Gathered in the table are 11 point defects in crystals that contain carbon, together with their density of states near the Fermi level and substitution energy as calculated with GPAW 26.7.0 using PBEsol.

```
crystal    crystal structure                                                               defect  DOS within 0.4 eV of the Fermi level (states/eV per atom)  substitution energy (eV)
TiTaC2                  R-3m                                           Nb-doped, cell of 28 atoms                                                        0.3                      0.13
Ti5Si3C             P6_3/mcm                                           Zr-doped, cell of 36 atoms                                                        0.6                      0.65
WC                      Immm  Ge-doped, −1.5% biaxial strain in the (110) plane, cell of 32 atoms                                                        0.5                      3.69
SiSnC2                   R3m                                           Al-doped, cell of 28 atoms                                                        0.1                     -1.61
Si3Ge4C                  R3m                                           Al-doped, cell of 32 atoms                                                        0.1                     -1.19
TiAl2W3C2               P3m1                                           Mo-doped, cell of 32 atoms                                                        0.4                     -0.43
TaSiC2                  P3m1                                           Al-doped, cell of 36 atoms                                                        0.3                     -0.26
Si4GeC3                P-43m                                           Al-doped, cell of 32 atoms                                                        0.2                      0.40
Hf4C3N                 Pm-3m                                           Ti-doped, cell of 32 atoms                                                        0.2                      0.58
La3AlC                 Pm-3m                                           Sb-doped, cell of 40 atoms                                                        0.7                     -2.26
SiGe6C                  P3m1                                           Ga-doped, cell of 32 atoms                                                        0.1                      0.18
```

Sb-doped La3AlC has the lowest substitution energy in the table, -2.26 eV, whereas that of Ge-doped WC, 3.69 eV, is the highest. Knowing the density of states near the Fermi level of a crystal in this set says little about its substitution energy, since the two vary without any evident pattern. Only neutral defects are considered, and their energies are stated for atoms exchanged with the pure elements.